## Effective electron mass, effective hole mass and band gap in a set of crystals that contain oxygen

The following table holds calculated values. It gives the effective electron mass, effective hole mass and band gap for 11 crystals that contain oxygen. The calculations used PBE+U in VASP. Before these calculations, the structures were relaxed with another method. That method was PBEsol. The formula of each crystal gives its mean atomic mass. No calculation is involved in that value.

<table>
<tr><th>crystal</th><th>structure</th><th>electron mass (mₑ)</th><th>hole mass (mₑ)</th><th>band gap (eV)</th><th>mean atomic mass (u)</th></tr>
<tr><td>Mg2SeSO8</td><td>Amm2</td><td>0.7</td><td>2.2</td><td>3.639</td><td>23.97</td></tr>
<tr><td>Li2NbSbO6</td><td>R-3</td><td>0.7</td><td>2.1</td><td>2.827</td><td>32.45</td></tr>
<tr><td>Li2NbBiO6</td><td>R-3</td><td>0.7</td><td>2.0</td><td>1.477</td><td>41.18</td></tr>
<tr><td>ScZnInO4</td><td>R3m</td><td>0.3</td><td>0.7</td><td>2.232</td><td>41.31</td></tr>
<tr><td>Zr2HfTiO8</td><td>Pm</td><td>1.2</td><td>2.8</td><td>3.631</td><td>44.73</td></tr>
<tr><td>Ti2GePbO6</td><td>P4/mmm</td><td>0.3</td><td>0.4</td><td>2.303</td><td>47.16</td></tr>
<tr><td>Zn3CdSO3</td><td>Pm</td><td>0.2</td><td>0.5</td><td>0.700</td><td>48.58</td></tr>
<tr><td>Zn3CdS2O2</td><td>Amm2</td><td>0.2</td><td>0.5</td><td>1.389</td><td>50.58</td></tr>
<tr><td>Zn3CdS3O</td><td>Amm2</td><td>0.2</td><td>0.4</td><td>0.617</td><td>52.59</td></tr>
<tr><td>KYHf2O6</td><td>I-42m</td><td>1.4</td><td>1.2</td><td>4.153</td><td>58.10</td></tr>
<tr><td>NiSnBi2O6</td><td>R3</td><td>0.8</td><td>2.2</td><td>2.570</td><td>69.14</td></tr>
</table>

- The mean effective hole mass is 0.5 mₑ for the 4 crystals that contain zinc. It is 1.8 mₑ for all other crystals.
- Crystals with a larger effective hole mass mostly have a larger effective electron mass as well.
- Compare Mg2SeSO8 with KYHf2O6. The effective hole mass is larger for Mg2SeSO8 (2.2 mₑ against 1.2 mₑ). The effective electron mass is smaller for Mg2SeSO8 (0.7 mₑ against 1.4 mₑ). This runs against the tendency.